Listed below are 9 crystals of four elements with their minimum optical phonon frequency and density, as calculated with SevenNet-0 in SevenNet.

| crystal | structure | min. optical phonon at Γ (cm⁻¹) | density (g/cm³) |
|---|---|---|---|
| Y2BeP2S | P-6m2 | 30.34 | 3.104 |
| NaPb2S6I | Fm-3m | −155.91 | 5.052 |
| VIn2CS | P-6m2 | −146.11 | 5.665 |
| SrTi2PbO6 | Pmm2 | 70.50 | 5.754 |
| Sr2NbRuO6 | C2/m | 25.15 | 5.941 |
| Al5CuWMo | P4/mmm | 80.82 | 6.707 |
| CaHf2PbO6 | P4/mmm | −140.62 | 8.275 |
| HfTaSiO6 | Imm2 | −379.99 | 9.019 |
| Fe2Ni2Pt3Rh | Cmmm | 56.30 | 14.335 |

Of the crystals listed, Al5CuWMo had the highest minimum optical phonon frequency, 80.82 cm⁻¹, and HfTaSiO6 had the lowest minimum optical phonon frequency, −379.99 cm⁻¹. In these data, the minimum optical phonon frequency did not follow the density in any recognisable way. The density was almost equal for VIn2CS (5.665 g/cm³) and SrTi2PbO6 (5.754 g/cm³), whereas the minimum optical phonon frequency was distinctly different (−146.11 cm⁻¹ and 70.50 cm⁻¹). Imaginary frequencies were listed as negative numbers in the phonon table. Where one appeared, the structure was not stable in the form given.